Crystals of two elements compared by minimum direct gaps

For 19 crystals of two elements, we calculated the minimum direct gaps with PBE0@PBE in GPAW, and the results are listed in the table. Keep in mind that the structures were not relaxed with the same method: the relaxation was done with PBEsol. The mean atomic mass follows from the formula of each crystal and was not calculated.

```
crystal             mean atomic mass (u)  minimum direct gap (eV)
PbBr2 (rutile)                     122.3                     4.04
BaSe2 (I4/mmm)                      98.4                     2.69
CaI2 (Pnnm)                         98.0                     5.43
SiTe2 (I-42d)                       94.4                     2.55
Si3Sn2 (Cm)                         64.3                     1.50
SrS (rock salt)                     59.8                     4.70
SrO (P4/nmm)                        51.8                     5.67
AlAs (zinc blende)                  51.0                     3.44
Si3Ge (P2/m)                        39.2                     1.52
GeO2 (Pa-3)                         34.9                     3.44
ZnF2 (rutile)                       34.5                     6.99
Si15Ge (Amm2)                       30.9                     1.84
KF (rock salt)                      29.0                     9.20
NaF (rock salt)                     21.0                     9.27
MgF2 (fluorite)                     20.8                    10.05
Al2O3 (R-3)                         20.4                     8.36
SiC (wurtzite)                      20.0                     5.73
CO2 (P4_32_12)                      14.7                    10.02
BeO (P4_2/mnm)                      12.5                     9.82
```

- If we sort the table by minimum direct gap, MgF2 comes out on top with 10.05 eV and Si3Sn2 at the bottom with 1.50 eV.
- As a rule, the crystals with a higher mean atomic mass have a smaller minimum direct gap, though the rule is not strict.
- CaI2 and Si15Ge run against this: CaI2 has the higher mean atomic mass (98.0 u against 30.9 u), yet its minimum direct gap is larger (5.43 eV against 1.84 eV).
- The mean minimum direct gap is 8.88 eV for the 4 crystals that contain fluorine and 4.72 eV for all the others.
- GeO2 and ZnF2 have nearly the same mean atomic mass, 34.9 u and 34.5 u, but clearly different minimum direct gaps: 3.44 eV and 6.99 eV.